### Calculated band gaps of crystals that contain chlorine

In this table you will find 7 crystals that contain chlorine. I computed their band gaps with PBE0, running Quantum ESPRESSO. For the structures I relied on a prior relaxation with PBE, a separate method from the one behind these numbers. The column with the mean atomic mass needs no calculation, since the formula already fixes it.

```
crystal            band gap (eV)  mean atomic mass (u)
LiCl (wurtzite)             8.03                    21
CsCl (CsCl type)            7.08                    84
KNaCl2 (P-3m1)              7.00                    33
RbKCl2 (P4/mmm)             6.85                    49
Rb2PdCl4 (P4/mmm)           3.92                    60
YH2Cl (P6/mmm)              1.86                    32
LuH2Cl (P6/mmm)             1.64                    53
```

Knowing the band gap of a crystal in this table tells us little about its mean atomic mass. If we sort the table by band gap, LuH2Cl comes at one end with 1.64 eV and LiCl at the other with 8.03 eV. With 7.08 eV and 7.00 eV, CsCl and KNaCl2 are almost equal in band gap. Their mean atomic mass, however, is 84 u and 33 u.